**A table of films with (311) faces and their surface energy, mean nearest-neighbour distance and net spin moment per atom**

Here we look at 7 films with (311) faces. For each one, the table gives the surface energy, mean nearest-neighbour distance and net spin moment per atom, calculated with PBEsol using the unnamed code.

| crystal | crystal structure | film | surface energy (J/m²) | mean nearest-neighbour distance (Å) | net moment per atom (μB) |
|---|---|---|---|---|---|
| AlNi3(311) | Cu3Au type | 4.2 Å | 2.67 | 2.3565 | 0.159 |
| MoO2(311) | fluorite | 8.9 Å | 1.99 | 1.9882 | 0.658 |
| Ni(311) | fcc | 9.4 Å | 2.74 | 2.3920 | 0.663 |
| FeNi3(311) | Cu3Au type | 4.2 Å | 2.78 | 2.3301 | 1.256 |
| MnNi3(311) | Cu3Au type | 6.3 Å | 2.83 | 2.3978 | 1.326 |
| Co3Rh(311) | Cu3Au type | 5.4 Å | 2.80 | 2.4068 | 1.598 |
| GaFe3(311) | Cu3Au type | 5.4 Å | 2.55 | 2.4291 | 1.806 |

As a general tendency, the mean nearest-neighbour distance is larger where the net spin moment per atom is larger. The trend is not followed by MoO2(311) and AlNi3(311). The net spin moment per atom of MoO2(311) is larger (0.658 μB, against 0.159 μB for AlNi3(311)), while the mean nearest-neighbour distance of MoO2(311), at 1.9882 Å, is smaller than the 2.3565 Å of AlNi3(311). MoO2(311) and Ni(311) have nearly the same net spin moment per atom (0.658 μB and 0.663 μB), but clearly different values of the mean nearest-neighbour distance: 1.9882 Å and 2.3920 Å. The 4 crystals that contain nickel have a mean net spin moment per atom of 0.851 μB. For the others, the mean is 1.354 μB.